For 8 crystals of three elements I give here the minimum direct gap and effective hole mass. The values come from my own calculations with AM05, run in VASP 6.6.1. The structures used here had been relaxed beforehand with PBEsol, not with the method of the calculations themselves. Mean atomic masses are taken from the formula of each crystal. They are not calculated results.

```
crystal           minimum direct gap (eV)  mean atomic mass (u)  hole mass (mₑ)
Al2GaF9 (P4/mmm)                     5.88                  24.6            2.62
Si5GeN8 (Pm)                         4.13                  23.2            1.08
YAlO3 (R-3c)                         5.11                  32.8            0.93
Si4GeC5 (I-4)                        1.98                  24.5            0.47
Si4PbC5 (I-4)                        2.32                  38.0            0.49
Al2AsP (R3m)                         2.19                  40.0            0.28
Si4SnC5 (I-4)                        2.05                  29.1            0.48
HfSi7C8 (P3m1)                       1.25                  29.4            0.82
```

Where one crystal has a larger effective hole mass than another, its minimum direct gap is usually larger too. The tendency does not hold for HfSi7C8 and Al2AsP: with 0.82 mₑ the effective hole mass of HfSi7C8 is larger than the 0.28 mₑ of Al2AsP, while the minimum direct gap of HfSi7C8, 1.25 eV, is smaller than that of Al2AsP, 2.19 eV. No crystal here exceeds the effective hole mass of Al2GaF9, which is 2.62 mₑ, and none falls below that of Al2AsP, which is 0.28 mₑ.